Calculated maximum atomic spin moment and density for crystals of three elements

For 8 crystals of three elements, I calculated the maximum atomic spin moment and density with r2SCAN+rVV10 in the unnamed code, and the results are in the table below.

```json
[
  {"crystal": "Fe4Co3Ni (Im-3m)", "max. spin moment of an atom (μB)": 3.08, "density (g/cm³)": 8.4},
  {"crystal": "ZrFe6Ge4 (R-3m)", "max. spin moment of an atom (μB)": 2.78, "density (g/cm³)": 7.9},
  {"crystal": "Zn2NiO3 (P-3m1)", "max. spin moment of an atom (μB)": 1.63, "density (g/cm³)": 7.0},
  {"crystal": "CoSnO3 (R-3)", "max. spin moment of an atom (μB)": 2.63, "density (g/cm³)": 6.7},
  {"crystal": "NbNiO4 (P2/c)", "max. spin moment of an atom (μB)": 0.88, "density (g/cm³)": 5.9},
  {"crystal": "VSnSe4 (P-3m1)", "max. spin moment of an atom (μB)": 1.42, "density (g/cm³)": 5.7},
  {"crystal": "MnSb2F12 (P-1)", "max. spin moment of an atom (μB)": 4.25, "density (g/cm³)": 4.4},
  {"crystal": "ZrNiF6 (Fm-3m)", "max. spin moment of an atom (μB)": 1.74, "density (g/cm³)": 3.5}
]
```

As far as this table goes, knowing the maximum atomic spin moment tells you little about the density. Fe4Co3Ni has the highest density in the table, at 8.4 g/cm³, and ZrNiF6 the lowest, at 3.5 g/cm³.